The table lists the effective electron mass and lattice parameter a of 11 crystals of space group P4/m that contain oxygen, calculated with PBE in VASP 6.6.1.

| crystal | electron mass (mₑ) | a (Å) |
|---|---|---|
| Li2TaAsO6 | 0.331 | 5.214 |
| Li2VSbO6 | 0.384 | 5.257 |
| Sr2TiSnO6 | 0.447 | 5.652 |
| Sr2HfPbO6 | 0.340 | 5.851 |
| Li2TaSbO6 | 0.352 | 5.410 |
| Li2TaNbO6 | 0.458 | 5.420 |
| Sr2ZrHfO6 | 0.529 | 5.802 |
| Sr4Zr2SnPbO12 | 0.384 | 5.839 |
| Sr2ZrSnO6 | 0.434 | 5.780 |
| Sr2HfTiO6 | 0.706 | 5.667 |
| Li2TaPO6 | 0.506 | 5.023 |

The lattice parameter a ranges from 5.023 Å for Li2TaPO6 to 5.851 Å for Sr2HfPbO6. There is no obvious connection here between the effective electron mass and the lattice parameter a. A steady rise in lattice parameter a is seen in Li2TaPO6 5.023 Å, Li2TaAsO6 5.214 Å, Li2TaSbO6 5.410 Å, where one element moves down its group and the rest stays unchanged. On average, the lattice parameter a is 5.765 Å for the 6 crystals that contain strontium and 5.265 Å for the rest.